Density of states at the Fermi level and lattice parameter a of crystals with the fluorite structure

Each of the 7 crystals with the fluorite structure in this table has its density of states at the Fermi level and lattice parameter a given, calculated with PBEsol in VASP.

<table>
<tr><th>crystal</th><th>DOS at the Fermi level (states/eV per atom)</th><th>a (Å)</th></tr>
<tr><td>NiSi2</td><td>0.291</td><td>5.39</td></tr>
<tr><td>SbO2</td><td>0.472</td><td>5.24</td></tr>
<tr><td>TaSi2</td><td>0.803</td><td>6.00</td></tr>
<tr><td>BiO2</td><td>0.705</td><td>5.45</td></tr>
<tr><td>TiSi2</td><td>1.248</td><td>5.87</td></tr>
<tr><td>GeO2</td><td>0.031</td><td>4.78</td></tr>
<tr><td>PO2</td><td>0.355</td><td>4.71</td></tr>
</table>

Crystals with a larger lattice parameter a mostly have a higher density of states at the Fermi level too. SbO2 and NiSi2 are one counterexample. The lattice parameter a of NiSi2 (5.39 Å) is larger than that of SbO2 (5.24 Å), but the density of states at the Fermi level of NiSi2 (0.291 states/eV per atom) is lower than that of SbO2 (0.472 states/eV per atom).